## Calculated electron affinity and band gap of films with (10-10) faces

This table gives the electron affinity and band gap of 7 films with (10-10) faces. The figures were calculated, using optB88-vdW within CP2K. The crystal structures had been relaxed beforehand with a different method, PBEsol.

```
crystal            crystal structure                    film  electron affinity (eV)  band gap (eV)
Al3GaB2N6(10-10)                   –   9 Å, B at the surface                   3.147           3.35
GaAs(10-10)                 wurtzite                   3.5 Å                   3.748           1.64
AlInO3(10-10)               P6_3/mmc                   5.6 Å                   4.803           1.55
Al3GaIn2N6(10-10)                  –  9 Å, In at the surface                   4.224           1.19
ScGaN2(10-10)                   R-3m                   5.4 Å                   2.932           0.93
SiGe(10-10)                 wurtzite        13.6 Å, H-capped                   3.746           0.89
Cd3Se2S(10-10)                 P-3m1                   6.8 Å                   4.006           0.41
```

The electron affinity ranges from 2.932 eV for ScGaN2(10-10) up to 4.803 eV for AlInO3(10-10). We find no clear pattern linking the electron affinity to the band gap in this set. If we separate out the 4 crystals that contain gallium, their mean electron affinity comes to 3.513 eV, compared with 4.185 eV for the rest.